The table lists the defect formation energy, maximum shift of a host atom and outward shift of the neighbours of 8 point defects in crystals that contain tin, calculated with SevenNet-0 in SevenNet 0.13.0.

| crystal | crystal structure | defect | defect formation energy (eV) | max. shift of a host atom (Å) | mean outward shift of neighbours (Å) |
|---|---|---|---|---|---|
| Pt10Si2SnPb | Pmmm | Sn-on-Si antisite, cell of 28 atoms | 1.9 | 0.173 | 0.153 |
| SiGeSn2 | P3m1 | Sn-on-Ge antisite (next to 1 Ge and 3 Sn), cell of 32 atoms | 0.2 | 0.140 | 0.139 |
| GeSn3O8 | P2/m | O vacancy (site 1 of 4), cell of 23 atoms | 3.9 | 0.210 | 0.056 |
| HfSiSn2O8 | Immm | Hf-on-Sn antisite, cell of 24 atoms | -5.5 | 0.028 | -0.002 |
| ZrHfSnSe6 | – | Hf-on-Zr antisite, sheet, cell of 36 atoms | 0.0 | 0.028 | -0.025 |
| SiGeSn2O8 | Cmm2 | O vacancy (site 4 of 4), cell of 23 atoms | 3.8 | 0.266 | -0.031 |
| Pt2Sn3 | P6_3/mmc | Pt vacancy, cell of 29 atoms | 0.0 | 0.123 | -0.049 |
| Si14GeSn | Cm | Si vacancy (site 5 of 10), cell of 31 atoms | 1.4 | 1.130 | -0.313 |

With 3.9 eV, the O vacancy in GeSn3O8 shows the highest defect formation energy of the crystals listed, whereas the Hf-on-Sn antisite in HfSiSn2O8 shows the lowest defect formation energy, -5.5 eV. The data show a tendency for the maximum shift of a host atom to be larger in crystals whose defect formation energy is higher. The O vacancy in GeSn3O8 and the Si vacancy in Si14GeSn depart from this tendency. The O vacancy in GeSn3O8 has the higher defect formation energy (3.9 eV against 1.4 eV), yet its maximum shift of a host atom (0.210 Å) is smaller than that of the Si vacancy in Si14GeSn (1.130 Å). Averaged over the 4 crystals that contain germanium, the defect formation energy is 2.3 eV. For the remaining crystals, the mean is -0.9 eV.